Consider the 8 crystals that contain antimony in the table below, whose mean nearest-neighbour distance and elastic constant C11 have been obtained from PET-OMat-S calculations run in UPET.

\begin{tabular}{lrrr}
\hline
crystal & structure & mean nearest-neighbour distance (Å) & C11 (GPa) \\
\hline
La2CoCuSb4 & P-4m2 & 2.9152 & 111.4 \\
Al3Sb2P & I-4m2 & 2.5623 & 107.7 \\
Ga3InSb2As2 & P3m1 & 2.6002 & 87.5 \\
Na3SbTe4 & Pm-3m & 3.1564 & 80.2 \\
GaIn3Sb2As2 & R3m & 2.6893 & 75.9 \\
Al2In3Sb4As & R3m & 2.7303 & 73.6 \\
ZnSiSb2 & R3m & 2.6177 & 72.3 \\
CoAg2Sb & Heusler & 2.8773 & 53.7 \\
\hline
\end{tabular}

The mean nearest-neighbour distance is largest for Na3SbTe4, at 3.1564 Å, and smallest for Al3Sb2P, at 2.5623 Å. No clear connection between the elastic constant C11 and the mean nearest-neighbour distance can be read from these values.